Here we compare formation energy, lattice parameter a and density for 8 crystals with the rutile structure. The values come from calculations with PET-MAD-S 1.6, run in UPET. Unlike the other values, the mean atomic mass is not computed. It is read off the formula.

| crystal | formation energy (eV/atom) | a (Å) | mean atomic mass (u) | density (g/cm³) |
|---|---|---|---|---|
| CaF2 | −4.1804 | 5.170 | 26.02 | 2.7 |
| MgF2 | −3.8589 | 4.618 | 20.77 | 3.2 |
| CaCl2 | −2.7435 | 6.402 | 36.99 | 2.1 |
| CdF2 | −2.4668 | 5.094 | 50.14 | 5.5 |
| Ti2N | −1.4964 | 4.936 | 36.58 | 4.9 |
| Zr2N | −1.4244 | 5.415 | 65.48 | 6.7 |
| Hf2N | −1.3713 | 5.325 | 123.66 | 13.4 |
| Hg2B | 0.7268 | 5.843 | 137.33 | 12.2 |

Hg2B has the highest formation energy in the table, at 0.7268 eV/atom. CaF2 has the lowest formation energy, at −4.1804 eV/atom. There is a tendency here. Crystals with a higher formation energy mostly show a higher mean atomic mass too. Take MgF2 and CaF2. MgF2 has the higher formation energy, −3.8589 eV/atom against −4.1804 eV/atom. But its mean atomic mass is lower, 20.77 u against 26.02 u. Replace one element by the next one down its group: Ti2N −1.4964 eV/atom, Zr2N −1.4244 eV/atom, Hf2N −1.3713 eV/atom. Each step raises the formation energy.